### Crystals of four elements: formation energy, minimum optical phonon frequency and static permittivity

This table holds formation energy, minimum optical phonon frequency and static permittivity of 8 crystals of four elements. Each value is an r2SCAN+D3(BJ) result from the unnamed code.

```
crystal    structure  formation energy (eV/atom)  min. optical phonon at Γ (cm⁻¹)  static relative permittivity
Ba2YSbO6       Fm-3m                     −3.0172                               21                            21
La2MgGeO6        R-3                     −3.1795                               43                            25
SrBiAsO6        P312                     −1.7257                              108                            11
BaBiAsO6        P312                     −1.7156                               94                            11
CuCSN         P6_3mc                      0.1012                               24                             5
CaBiAsO6        P312                     −1.7177                              104                            11
ZnAg2SiS4     Pmn2_1                     −0.6525                               34                             8
Ba2LaSbO6      Fm-3m                     −2.9078                             −113                            34
```

Of all entries, Ba2LaSbO6 shows the highest static permittivity (34) and CuCSN the lowest (5). As a rule, where the formation energy is higher, the static permittivity is lower. Ba2LaSbO6 and Ba2YSbO6 go against this. Ba2LaSbO6 has the higher formation energy (−2.9078 eV/atom against −3.0172 eV/atom), yet its static permittivity is higher: 34 against 21. Split the table into the 3 crystals that contain barium and the rest. The mean static permittivity is 22 in the first group and 12 in the second. The table lists imaginary phonon frequencies as negative numbers. Any such value shows that the structure is not stable in this form. Whether every one of these crystals can be made is not shown by such calculations. Some are known only on paper.